Computed density and maximum atomic spin moment of crystals that contain nickel

I calculated the density and maximum atomic spin moment of 10 crystals that contain nickel with PBEsol, using the unnamed code, and collected the results in the following table. Unlike the other columns, the mean atomic mass did not come from the calculations, since it follows from the formula alone.

\begin{tabular}{lrrrr}
\hline
crystal & structure & density (g/cm³) & mean atomic mass (u) & max. spin moment of an atom (μB) \\
\hline
V2NiO6 & P-1 & 4.5 & 28.51 & 1.4 \\
Mn3AlNi4 & Im-3m & 7.5 & 53.32 & 3.3 \\
Al2Ni9Ge & P4/mmm & 8.3 & 54.57 & 0.2 \\
MnNi & P4/mmm & 8.6 & 56.82 & 2.6 \\
Fe2CoNi2 & R3m & 8.9 & 57.60 & 2.4 \\
MnFe2Ni6Pd3 & Pm & 9.7 & 69.84 & 3.4 \\
FeNi2Pt & P4/mmm & 12.8 & 92.08 & 3.0 \\
CoNiPt & P3m1 & 14.1 & 104.24 & 1.9 \\
Al2NiPt5 & I4/mmm & 16.1 & 136.01 & 0.3 \\
NiPt2 & I4/mmm & 18.3 & 149.62 & 0.8 \\
\hline
\end{tabular}

Every crystal held the same place in the ranking by mean atomic mass as in the ranking by density. NiPt2 had the highest density of all the crystals, 18.3 g/cm³, whereas the density of V2NiO6 was the lowest, 4.5 g/cm³. For the 4 crystals that contain platinum, the mean density came to 15.3 g/cm³, compared with 7.9 g/cm³ for all the others.